Ionisation energy, band gap and mean nearest-neighbour distance calculated for films that contain rubidium

Calculated values of the ionisation energy, band gap and mean nearest-neighbour distance for 15 films that contain rubidium are summarized below. The calculations used PBEsol as implemented in Quantum ESPRESSO 7.5.

| crystal | crystal structure | film | ionisation energy (eV) | band gap (eV) | mean nearest-neighbour distance (Å) |
|---|---|---|---|---|---|
| Rb2S(010) | Pnma | 5.0 Å | 2.247 | 1.29 | 3.12 |
| RbNaF2(110) | P4/mmm | 5.3 Å | 5.511 | 4.50 | 2.42 |
| Rb3Sb(0001) | P6_3/mmc | 16.7 Å | 2.117 | 0.23 | 3.67 |
| Rb2PdC2(11-20) | P-3m1 | 8.0 Å | 2.779 | 0.96 | 2.08 |
| RbAuO2(100) | Cmcm | 11.8 Å | 3.713 | 0.95 | 2.19 |
| Rb2ICl(110) | P4/mmm | 14.6 Å | 5.113 | 3.50 | 3.43 |
| CsRbTiF6(11-20) | P3m1 | 12.1 Å | 7.794 | 4.53 | 2.09 |
| Rb2S3(100) | Cmc2_1 | 11.0 Å | 4.517 | 1.38 | 2.55 |
| RbLiF2(001) | C2/c | 7.7 Å | 6.075 | 5.19 | 2.02 |
| RbAuTe(001) | Pmma | 21.6 Å | 3.498 | 0.83 | 2.96 |
| RbBr(110) | CsCl type | 17.3 Å | 5.264 | 3.72 | 3.50 |
| CsRbNiF6(110) | F-43m | 9.2 Å | 7.532 | 1.52 | 2.05 |
| CsRbSnF6(11-20) | P3m1 | 12.4 Å | 8.040 | 5.05 | 2.18 |
| Rb2Se(111) | antifluorite | 4.6 Å | 3.053 | 1.73 | 3.44 |
| RbKCl2(11-20) | R-3m | 11.3 Å | 5.713 | 4.33 | 3.09 |

The ionisation energy ranges from 2.117 eV for Rb3Sb(0001) to 8.040 eV for CsRbSnF6(11-20). In general, the band gap is larger where the ionisation energy is higher, with some exceptions. An example that departs from the trend is RbAuTe(001). Its ionisation energy of 3.498 eV lies above the 2.247 eV of Rb2S(010), yet its band gap is smaller: 0.83 eV against 1.29 eV. Taking only the 3 crystals that contain caesium, the mean ionisation energy comes to 7.789 eV. Over all other entries it is 4.133 eV.